Computed with EAM (LAMMPS): elastic constant C44, Young's modulus and elastic constant C11 for 11 crystals of space group I4/mmm.

| crystal | C44 (GPa) | Young's modulus (GPa) | C11 (GPa) |
|---|---|---|---|
| FeCo2Ni | 108.11 | 151 | 196 |
| Fe5Cu3 | 72.92 | 89 | 205 |
| AlCu8 | 83.24 | 137 | 233 |
| Fe3Pd4Pt | 90.74 | 166 | 237 |
| Fe4Ni | 157.19 | 199 | 239 |
| Fe2CoNi2 | 107.00 | 149 | 263 |
| MgPd2Pt5 | 70.11 | 151 | 290 |
| Fe4Co3Ni | 122.66 | 165 | 302 |
| TaNi3 | 108.94 | 230 | 305 |
| Ta2Mo3 | 101.34 | 250 | 339 |
| Fe2PdPt5 | 100.94 | 210 | 384 |

Crystals with a higher elastic constant C11 mostly have a higher Young's modulus too. An exception: MgPd2Pt5 has a higher elastic constant C11 than Fe3Pd4Pt (290 GPa, 237 GPa), and still its Young's modulus is lower (151 GPa, 166 GPa). With almost equal elastic constant C11 (302 GPa and 305 GPa), Fe4Co3Ni and TaNi3 still differ clearly in Young's modulus (165 GPa and 230 GPa). The Young's modulus ranges from 89 GPa for Fe5Cu3 to 250 GPa for Ta2Mo3.